The table gives the density and volume per atom of 18 crystals that contain phosphorus, all of which I computed at the r2SCAN+rVV10 level using VASP.

| crystal | structure | density (g/cm³) | volume per atom (Å³) |
|---|---|---|---|
| Na3P | P6_3/mmc | 1.84 | 22.559 |
| TaNb3P4 | C2 | 7.60 | 15.942 |
| NbP | I4_1md | 6.42 | 16.027 |
| NiPSe3 | R-3 | 5.06 | 21.421 |
| BP | zinc blende | 2.99 | 11.596 |
| Ga4Sb3P | P-43m | 5.36 | 26.167 |
| AlGaSbP | P3m1 | 4.22 | 24.510 |
| La4MgP4O | P-43m | 4.88 | 24.475 |
| In2AsP | P-4m2 | 5.20 | 26.792 |
| BP | Fmm2 | 2.08 | 16.654 |
| Mo2PSe2 | R-3m | 6.65 | 19.014 |
| LaP | rock salt | 5.10 | 27.671 |
| AlGa2B3P3N3 | P-62m | 3.06 | 15.098 |
| In2AsP | Pmn2_1 | 5.20 | 26.787 |
| B6P5N | P-62m | 2.03 | 15.928 |
| P4Te3 | R-3m | 5.35 | 22.485 |
| NbIn3P2Cl2 | Fmm2 | 4.84 | 24.478 |
| TiPBr | P-6m2 | 3.81 | 23.062 |

At the upper end of the density values lies TaNb3P4 with 7.60 g/cm³. At the lower end lies Na3P with 1.84 g/cm³. I find no clear relation between the density and the volume per atom in this set. I obtain each density as the mean atomic mass in u over the volume per atom in Å³, multiplied by 1.6605 to convert to g/cm³. Among the crystals, 4 contain boron. Their mean density is 2.54 g/cm³, compared with 5.11 g/cm³ for the others.